**Calculated substitution energy and distance to the site's neighbours of point defects in crystals that contain nitrogen**

Each row of the table below is one of 14 point defects in crystals that contain nitrogen. The columns give the substitution energy and distance to the site's neighbours, which we calculated with PET-MAD-S 1.6 in UPET 0.3.1.

```
crystal    crystal structure                      defect  substitution energy (eV)  mean distance to neighbours (Å)
Hf2Ta2CN3              P-6m2   W-doped, cell of 32 atoms                       3.4                            2.275
TiN                rock salt   S-doped, cell of 32 atoms                       2.8                            2.329
TiMo7N8                 P3m1   P-doped, cell of 32 atoms                       1.8                            2.366
GaIn3N4                P-43m  Zn-doped, cell of 32 atoms                       1.0                            2.062
ZrHf2N2                  R3m   C-doped, cell of 35 atoms                       1.5                            2.277
Zr4CN3                  R-3m  Hf-doped, cell of 32 atoms                       0.0                            2.304
NbN                  WC type   W-doped, cell of 36 atoms                       2.1                            2.196
HfN                rock salt  Nb-doped, cell of 54 atoms                       1.2                            2.313
Y2Sc2AlN5                R3m  Hf-doped, cell of 30 atoms                      -1.0                            2.228
YSc5N6                  P2/m  Ga-doped, cell of 24 atoms                       4.4                            2.230
Ga2PN                    R3m   S-doped, cell of 28 atoms                      -0.9                            2.338
InN              zinc blende   S-doped, cell of 32 atoms                      -1.2                            2.501
In2PN                    R3m   C-doped, cell of 28 atoms                       2.0                            2.230
ZrHfCN                   R3m  Ti-doped, cell of 28 atoms                       0.3                            2.258
```

We looked for a trend between the substitution energy and the distance to the site's neighbours and did not find one in this table. The substitution energy was highest for Ga-doped YSc5N6 at 4.4 eV and lowest for S-doped InN at -1.2 eV. Each defect was neutral, and each defect energy was taken relative to the pure elements with which atoms were exchanged.